Crystals that contain zirconium and their calculated density and mean nearest-neighbour distance

The following values are calculated, not measured: density and mean nearest-neighbour distance for 8 crystals that contain zirconium, obtained with PET-OMAD-S in UPET. Note that the mean atomic mass column comes from the chemical formula, not from the calculations.

```
crystal       structure  density (g/cm³)  mean atomic mass (u)  mean nearest-neighbour distance (Å)
Zr3SnO8             R-3             6.29                  43.4                                2.081
ZrTiCN           P4/mmm             6.24                  41.3                                2.212
BaZrSnPbO6        F-43m             7.68                  65.0                                2.230
Cs2Zr2Au2PN3       Fmm2             5.82                  91.5                                2.247
Zr2TeN2        P6_3/mmc             6.87                  67.6                                2.338
ZrHfPd2Si4           Pm             7.80                  74.4                                2.507
ZrHf3Si4             Pm             9.10                  92.4                                2.574
ZrTaSi             Fmmm             9.70                 100.1                                2.664
```

There is a general tendency for the mean atomic mass to be higher in crystals whose mean nearest-neighbour distance is larger, with some departures. An exception is ZrTiCN: its mean nearest-neighbour distance (2.212 Å) is larger than that of Zr3SnO8 (2.081 Å), yet its mean atomic mass (41.3 u) is lower than that of Zr3SnO8 (43.4 u).

At the upper end of the mean nearest-neighbour distance values is ZrTaSi with 2.664 Å. At the lower end is Zr3SnO8 with 2.081 Å. With mean nearest-neighbour distances of 2.212 Å and 2.230 Å, ZrTiCN and BaZrSnPbO6 hardly differ in this respect, whereas their mean atomic masses of 41.3 u and 65.0 u do.

These results say nothing about whether all the crystals can be made, and a number of them are purely hypothetical.